# Crystals with the half-Heusler structure that contain fluorine: volume per atom and band gap

Using GPAW 26.7.0 at the PBE level, the volume per atom and band gap were obtained for 8 crystals with the half-Heusler structure that contain fluorine. They are listed below. The mean atomic mass column is obtained from the formula, not from the calculations.

| crystal | mean atomic mass (u) | volume per atom (Å³) | band gap (eV) |
|---|---|---|---|
| YHF | 36.30 | 13.184 | 0.0 |
| SnAsF | 70.88 | 20.061 | 0.0 |
| MnClF | 36.46 | 16.524 | 2.3 |
| CuClF | 39.33 | 14.928 | 0.0 |
| ScHF | 21.65 | 10.957 | 0.0 |
| SrHF | 35.88 | 16.706 | 4.6 |
| LaOF | 57.97 | 15.962 | 4.8 |
| PbClF | 87.22 | 24.092 | 3.8 |

The volume per atom ranges from 10.957 Å³ for ScHF to 24.092 Å³ for PbClF. There is a general tendency for the mean atomic mass to increase with the volume per atom. SrHF and CuClF go against this: SrHF has the larger volume per atom (16.706 Å³ against 14.928 Å³), yet its mean atomic mass is lower (35.88 u against 39.33 u).